Crystals that contain germanium: transverse speed of sound, Young's modulus and maximum zone-centre phonon frequency without LO shift

Calculations with PBE in the unnamed plane-wave code gave the transverse speed of sound, Young's modulus and maximum zone-centre phonon frequency without LO shift listed here for 11 crystals that contain germanium.

```
crystal,structure,transverse speed of sound (km/s),Young's modulus (GPa),"max. phonon at Γ, no LO shift (cm⁻¹)"
Y2HfGeO7,Cm,2.8,109,863.06
K4GeCS6,P-62m,1.8,18,859.44
Hf3Ge3N8,P-6,2.4,106,839.44
ZrGeO4,P2/c,3.0,125,805.49
HfGeO4,I4_1md,3.6,249,796.84
Ti2CdGeO6,R3,2.5,84,668.70
GeSnPbC,Pmm2,1.6,50,511.65
Si4GeSn,P3m1,3.7,119,457.48
NiPd2IrGe2,P2_1/m,1.9,116,272.41
ZrGeTe,P4/nmm,2.1,73,227.12
Ge3Pb,P-4m2,2.0,63,224.51
```

Within this table, the transverse speed of sound does not follow the maximum zone-centre phonon frequency without LO shift in any clear way.